### Band gap and mean nearest-neighbour distance of crystals that contain silicon

The following table contains calculated band gap and mean nearest-neighbour distance for 16 crystals that contain silicon. All calculations used HSE06 and were run in VASP.

```
crystal          structure  band gap (eV)  mean nearest-neighbour distance (Å)
SiO2                P6_222            7.5                                1.608
SiO2                C222_1            7.4                                1.605
SiO2                 Fd-3m            7.2                                1.601
SiO2              P6_3/mmc            7.2                                1.601
LaYSi2O7              C2/c            6.4                                1.750
TiSiO4               F-43m            5.9                                1.646
GaSiO3               P-31m            5.4                                1.801
ZrTi2SiO8             Cmmm            3.5                                1.877
Zn2SiSnP4              I-4            2.1                                2.322
ZnSiP2               I-42d            2.0                                2.283
Ga2SiSe              I-42d            1.8                                2.429
TaIrSi        half-Heusler            1.5                                2.555
Be2SiGeAs2P2            P1            1.4                                2.217
SiGe           zinc blende            1.2                                2.402
ZnSiSbAs        I2_12_12_1            1.1                                2.466
MgGa2SiAs4            Ama2            0.8                                2.401
```

SiO2 (P6_222) shows the largest band gap of all entries, 7.5 eV. At the other end of the range lies MgGa2SiAs4, with 0.8 eV. There is a general tendency for the band gap to decrease as the mean nearest-neighbour distance increases. The trend does not hold for TaIrSi and MgGa2SiAs4. The mean nearest-neighbour distance is larger for TaIrSi (2.555 Å) than for MgGa2SiAs4 (2.401 Å), but the band gap of TaIrSi, 1.5 eV, is larger than the 0.8 eV of MgGa2SiAs4. Averaged over the 8 crystals that contain oxygen, the band gap is 6.3 eV. For the other crystals the average is 1.5 eV.